Density of states near the Fermi level and work function of films with (0001) faces

For 9 films with (0001) faces, the density of states near the Fermi level and work function given below were calculated with PBE using VASP 6.6.1. Before these calculations, the structures were relaxed with PBEsol.

```
crystal          crystal structure                     film  DOS within 0.2 eV of the Fermi level (states/eV per atom)  work function (eV)
Pd(0001)                  P6_3/mmc                   11.3 Å                                                       2.19                5.25
Rh(0001)                         –  11 Å, Rh at the surface                                                       1.68                5.22
Ta2Co9W(0001)                 R-3m                   18.4 Å                                                       1.17                4.88
GaRu3(0001)               P6_3/mmc                    8.6 Å                                                       1.37                4.69
Ta5Ge6As4(0001)                  –  11 Å, As at the surface                                                       0.32                4.28
Ti(0001)                       hcp                    4.6 Å                                                       2.01                4.25
Li3Ga2(0001)                  R-3m                    9.2 Å                                                       0.47                4.16
Zn(0001)                       hcp                   20.9 Å                                                       0.19                4.15
TaWSi4(0001)                     –   9 Å, Ta at the surface                                                       0.68                3.85
```

Pd(0001) has the highest density of states near the Fermi level in the table, at 2.19 states/eV per atom, and Zn(0001) the lowest, at 0.19 states/eV per atom. A larger work function tends to go with a higher density of states near the Fermi level.

The tendency does not hold for Ta2Co9W(0001) and Ti(0001): the work function of Ta2Co9W(0001) is larger (4.88 eV against 4.25 eV), while its density of states near the Fermi level is lower (1.17 states/eV per atom against 2.01 states/eV per atom). The comparison of Ta5Ge6As4(0001) with TaWSi4(0001) also runs counter to the tendency. The work function of Ta5Ge6As4(0001) is larger (4.28 eV against 3.85 eV), while its density of states near the Fermi level (0.32 states/eV per atom) is lower than that of TaWSi4(0001) (0.68 states/eV per atom). The work function of Ta5Ge6As4(0001) (4.28 eV) is close to that of Ti(0001) (4.25 eV), while the density of states near the Fermi level is 0.32 states/eV per atom and 2.01 states/eV per atom respectively.